**Computed values of longitudinal speed of sound, elastic constant C13 and elastic constant C12 for crystals of four elements**

Using SevenNet-0+D3(BJ) in SevenNet 0.13.0, the longitudinal speed of sound, elastic constant C13 and elastic constant C12 were calculated for 14 crystals of four elements, and these values make up the table below. This type of calculation does not reveal whether each of these crystals can be made, and some of them have only been proposed on paper.

```
crystal,structure,longitudinal speed of sound (km/s),C13 (GPa),C12 (GPa)
Cd4TeSeS2,P3m1,3.5,38.8,43.7
Sr2NiSeO6,I4/m,6.0,97.5,83.9
SrTaNO2,P4mm,6.1,96.0,97.7
AlGa3In2P6,P3m1,5.2,51.9,57.7
YScInN3,P3m1,6.5,97.9,115.3
HfSi2SnO8,I-4m2,7.4,142.7,68.0
Mg2Zn3Cd2Se7,R3m,3.9,38.8,42.3
NaHf2BiO6,P4/mmm,5.6,104.8,75.3
LaZnPO,P4/nmm,4.7,54.4,65.5
LaGa2BiO6,R3,5.3,77.6,128.7
K3NaS2O8,P-3m1,4.9,15.3,27.4
Ba2TiPbO6,P4/mmm,5.7,73.3,79.6
Sb2As2Te5Se,R3m,3.0,39.8,38.7
YNbSi2O8,I-4,7.7,122.9,144.4
```

The elastic constant C12 ranges from 27.4 GPa for K3NaS2O8, which has the lowest elastic constant C12, up to 144.4 GPa for YNbSi2O8, which has the highest elastic constant C12. Crystals with a higher longitudinal speed of sound tend to have a higher elastic constant C12 as well, although this is a general tendency and not a strict rule. An example that breaks the trend is HfSi2SnO8, whose longitudinal speed of sound of 7.4 km/s is higher than the 5.3 km/s of LaGa2BiO6, but whose elastic constant C12 of 68.0 GPa is lower than the 128.7 GPa of LaGa2BiO6. The 4 crystals that contain selenium have a mean elastic constant C12 of 52.2 GPa, compared with 86.0 GPa for the rest.